### Minimum direct gaps for a set of crystals of two elements

For 8 crystals of two elements, the minimum direct gaps were calculated with MS2 using VASP 6.6.1. The values are given below. The structures used were not relaxed with the present method but had been relaxed earlier with PBE. The column with the mean atomic mass is derived from the formula, not from the calculated results.

| crystal | structure | mean atomic mass (u) | minimum direct gap (eV) |
|---|---|---|---|
| CaO | rock salt | 28 | 4.4 |
| SnC | zinc blende | 65 | 0.6 |
| CdTe | wurtzite | 120 | 0.9 |
| GeO2 | P6_222 | 35 | 3.4 |
| SiC | wurtzite | 20 | 4.4 |
| Cu2O | Pn-3m | 48 | 0.6 |
| SiC | R3m | 20 | 3.4 |
| Si3N4 | I-43d | 20 | 4.6 |

Of the crystals listed, 3 contain silicon. Their mean minimum direct gap is 4.1 eV, against 2.0 eV for the remainder. A higher mean atomic mass mostly goes together with a smaller minimum direct gap in this table. An exception is found for CaO and SiC (R3m): CaO has the higher mean atomic mass of the two (28 u against 20 u), yet its minimum direct gap is larger (4.4 eV against 3.4 eV).